**How crystals that contain oxygen compare in band gaps**

Using MS2 as implemented in GPAW 26.7.0, we computed the band gaps of 13 crystals that contain oxygen, and the table shows them side by side. Before these calculations, the crystal structures were relaxed with LDA. The mean atomic mass is not a calculated result. It follows directly from the chemical formula.

```
crystal              band gap (eV)  mean atomic mass (u)
Ba2CuBrO2 (R-3m)              2.54                 75.02
RhIr3O8 (Cmmm)                0.00                 67.30
RbLaO2 (R-3m)                 3.58                 64.09
Ta2O5 (I4/mmm)                1.91                 63.13
KLaHf2O6 (Pmm2)               3.86                 63.10
Lu2ScGaO6 (P-6m2)             3.30                 56.06
LiLa4CuO8 (Cmmm)              1.31                 53.87
KLaO2 (R-3m)                  3.98                 52.50
NaLaO2 (R-3m)                 4.44                 48.47
KLaTi2O6 (P4/mmm)             2.34                 36.97
KNbO3 (P4mm)                  1.91                 36.00
Ca2CuCl2O2 (I4/mmm)           0.00                 35.23
GeO2 (P3_121)                 3.97                 34.88
```

Set against each other, the band gaps and mean atomic masses of these crystals scatter without a clear pattern. Down a group, the band gap declines at each step in this series: NaLaO2 4.44 eV, KLaO2 3.98 eV, RbLaO2 3.58 eV. With band gaps of 3.98 eV and 3.97 eV, KLaO2 and GeO2 are almost level in band gap, but not in mean atomic mass, where they reach 52.50 u and 34.88 u.